### Table of longitudinal speed of sound and elastic constant C44 for crystals of three elements

This table gives the longitudinal speed of sound and elastic constant C44 of 16 crystals of three elements as calculated with MACE-MPA-0 in MACE. Mean atomic masses were worked out from the formulas and do not depend on the method of calculation.

\begin{tabular}{lrrr}
\hline
crystal & longitudinal speed of sound (km/s) & mean atomic mass (u) & C44 (GPa) \\
\hline
Nb2Cd3Bi4 (P-43m) & 2.71 & 151.0 & 9 \\
Na3SbO4 (P-43n) & 4.53 & 31.8 & 10 \\
Cs3NbO8 (I-42m) & 3.34 & 51.6 & 11 \\
MgHgS2 (R3m) & 3.97 & 72.3 & 14 \\
Na5Ag3O4 (I4/mmm) & 4.26 & 41.9 & 17 \\
Sc3Mn3Sn2 (P-6m2) & 3.68 & 67.1 & 21 \\
SrHfO2 (R3m) & 3.84 & 74.5 & 27 \\
AlIn2P3 (P3m1) & 5.56 & 58.3 & 28 \\
Zr2V3Mn (R-3m) & 5.32 & 65.0 & 37 \\
Mn6AuIr (P-6m2) & 3.38 & 89.9 & 50 \\
Ti2CuRu (P4/mmm) & 5.39 & 65.1 & 64 \\
TaCo4Mo (P-6m2) & 5.40 & 85.4 & 75 \\
TiPdSi (P4/nmm) & 5.59 & 60.8 & 75 \\
ZrNiSi2 (P4/mmm) & 6.36 & 51.5 & 75 \\
Al3CuRu (I4mm) & 6.51 & 49.1 & 89 \\
VCrAs2 (P-3m1) & 4.84 & 63.2 & 117 \\
\hline
\end{tabular}

In the longitudinal speed of sound column, the top value is found for Al3CuRu and the bottom value for Nb2Cd3Bi4, 6.51 km/s and 2.71 km/s respectively. The elastic constant C44 and the longitudinal speed of sound move mostly in the same direction: a higher elastic constant C44 usually goes with a higher longitudinal speed of sound. The elastic constant C44 of Mn6AuIr is higher than that of Na3SbO4, 50 GPa compared with 10 GPa, and still its longitudinal speed of sound is lower: 3.38 km/s for Mn6AuIr, 4.53 km/s for Na3SbO4.